**Table of minimum optical phonon frequency, density of states near the Fermi level and volume per atom for crystals that contain nickel**

Calculations with PBEsol in the unnamed code gave the minimum optical phonon frequency, density of states near the Fermi level and volume per atom of 10 crystals that contain nickel shown in the table.

```
crystal                min. optical phonon at Γ (cm⁻¹)  DOS within 0.2 eV of the Fermi level (states/eV per atom)  volume per atom (Å³)
AlNiBN (P4/nmm)                                -305.19                                                        0.2                 9.205
Al6Ni2CuPt (P3m1)                                87.30                                                        0.2                14.411
Al2NiAg (Heusler)                               116.36                                                        0.2                13.739
Nb2NiSi2 (Immm)                                 122.21                                                        0.3                13.972
Al4Ni3Ag (P4/mmm)                               105.41                                                        0.3                12.715
Ni4Si3Ge (R3)                                   106.81                                                        0.3                11.526
In3Ni2 (P-3m1)                                  111.17                                                        0.4                17.329
InNiSn (half-Heusler)                           142.04                                                        0.4                19.282
In2Ni2SnSb (P-4m2)                               72.22                                                        0.4                19.622
NiPdSn2 (P-3m1)                                 135.30                                                        0.5                18.220
```

Density of states near the Fermi level and volume per atom tend to rise together across the table. Al4Ni3Ag departs from the tendency relative to Al6Ni2CuPt: density of states near the Fermi level 0.3 states/eV per atom against 0.2 states/eV per atom, volume per atom 12.715 Å³ against 14.411 Å³. Its volume per atom is thus smaller although its density of states near the Fermi level is higher. Of all entries, In2Ni2SnSb has the largest volume per atom, at 19.622 Å³, and AlNiBN the smallest, at 9.205 Å³. In the phonon tables, imaginary frequencies are listed as negative numbers. Any such entry indicates that the structure is not stable in this form.